**A table of density of states near the Fermi level, outward shift of the neighbours and defect formation energy for point defects in crystals that contain molybdenum**

Here, 7 point defects in crystals that contain molybdenum are listed with their density of states near the Fermi level, outward shift of the neighbours and defect formation energy. Each value was computed with r2SCAN+D3(BJ)-ATM in the unnamed code.

| crystal | crystal structure | defect | DOS within 0.4 eV of the Fermi level (states/eV per atom) | mean outward shift of neighbours (Å) | defect formation energy (eV) |
|---|---|---|---|---|---|
| TiMoSi2C4 | P3m1 | C-on-Si antisite (site 2 of 2), cell of 32 atoms | 0.3 | −0.2 | 4.493 |
| ReMo3S8 | Pmm2 | Mo vacancy (site 2 of 3), cell of 23 atoms | 0.3 | 0.0 | 4.929 |
| NbMoSe2S2 | P3m1 | Mo vacancy, cell of 23 atoms | 0.5 | 0.1 | 5.511 |
| OsMo3 | Pm-3n | Mo vacancy, cell of 31 atoms | 0.9 | −0.1 | 2.622 |
| Al8Mo3 | C2/m | Mo vacancy (11-fold site), cell of 32 atoms | 0.2 | 0.0 | 1.465 |
| TaMoSe2S2 | P-6m2 | S vacancy, cell of 23 atoms | 0.2 | 0.2 | 2.992 |
| Ti3Mo3P4C2 | P-3m1 | P-on-C antisite, cell of 48 atoms | 0.4 | 0.1 | −0.669 |

The Mo vacancy in NbMoSe2S2 has a defect formation energy of 5.511 eV. This is the highest defect formation energy in the table. The P-on-C antisite in Ti3Mo3P4C2 has the lowest defect formation energy, at −0.669 eV. Knowing the density of states near the Fermi level of a crystal in this table does not help much to guess its defect formation energy. A mean defect formation energy of 4.477 eV is found for the 3 crystals that contain sulfur. The remaining crystals give a mean of 1.978 eV.